Numerical experiment: minimum direct gap and volume per atom of crystals of space group P6_3mc

The following table gives the minimum direct gap and volume per atom of 8 crystals of space group P6_3mc. The values are results of PBE calculations carried out in ABINIT 10.8.3. The column of mean atomic mass derives from the formula alone, not from the calculations.

```
crystal   mean atomic mass (u)  minimum direct gap (eV)  volume per atom (Å³)
Al2GaN3                   27.6                      3.0                  11.0
MgSe                      51.6                      2.6                  26.9
MgCd2Te3                 105.3                      1.0                  35.7
MgS                       28.2                      3.4                  23.1
MgO                       20.2                      3.4                  12.3
ZnS                       48.7                      2.0                  20.2
MgCd2S3                   57.6                      1.6                  25.1
HfC                       95.3                      0.9                  15.8
```

No crystal in the table exceeds MgCd2Te3 in volume per atom (35.7 Å³), and none falls below Al2GaN3 (11.0 Å³). Sorting the table by volume per atom shows the mean atomic mass increasing for the most part.

MgSe and HfC do not fit the pattern. With 26.9 Å³, MgSe has a larger volume per atom than HfC with 15.8 Å³, yet the mean atomic mass of MgSe (51.6 u) is lower than that of HfC (95.3 u). Each step down the group gives a higher value of volume per atom: MgO 12.3 Å³, MgS 23.1 Å³, MgSe 26.9 Å³. Dividing the table by whether the crystals contain magnesium gives a mean volume per atom of 24.6 Å³ for the 5 that do and 15.7 Å³ for those that do not.